Table of electron–phonon coupling constant, c-axis phonon-limited resistivity at 300 K and elastic constant C11 for crystals of space group P-6

Calculations with PBEsol in the unnamed plane-wave code supplied the electron–phonon coupling constant, c-axis phonon-limited resistivity at 300 K and elastic constant C11 of the 12 crystals of space group P-6 shown in the table.

\begin{tabular}{lrrr}
\hline
crystal & electron–phonon coupling λ & c-axis phonon-limited resistivity at 300 K (μΩ cm) & C11 (GPa) \\
\hline
TaWMoP3 & 0.232 & 14 & 349.56 \\
TaMoC2 & 0.813 & 81 & 444.92 \\
TaMoN2 & 0.744 & 36 & 458.27 \\
Ta2MoN3 & 0.682 & 47 & 474.86 \\
ZrTaVN3 & 0.439 & 37 & 477.49 \\
HfTaVN3 & 0.423 & 36 & 483.37 \\
Ta2WN3 & 0.675 & 46 & 485.58 \\
TiTaVN3 & 0.275 & 19 & 507.65 \\
TaNbVN3 & 0.187 & 27 & 516.82 \\
Ta2VN3 & 0.138 & 20 & 525.29 \\
TaNbN2 & 0.132 & 16 & 535.40 \\
Ta2NbN3 & 0.117 & 11 & 541.28 \\
\hline
\end{tabular}

In most pairs of crystals, the one whose electron–phonon coupling constant is larger has the lower elastic constant C11. Take Ta2WN3 and TaWMoP3. The electron–phonon coupling constant of Ta2WN3 is larger, 0.675 against 0.232, but its elastic constant C11, 485.58 GPa, is higher than that of TaWMoP3, 349.56 GPa. Moving down the group in the series TiTaVN3 507.65 GPa, ZrTaVN3 477.49 GPa, HfTaVN3 483.37 GPa alters the elastic constant C11 without a consistent rise or fall. A mean elastic constant C11 of 431.90 GPa applies to the 4 crystals that contain molybdenum, while the rest average 509.11 GPa. Ta2NbN3 shows the highest elastic constant C11 in the table (541.28 GPa), while TaWMoP3 shows the lowest elastic constant C11 (349.56 GPa).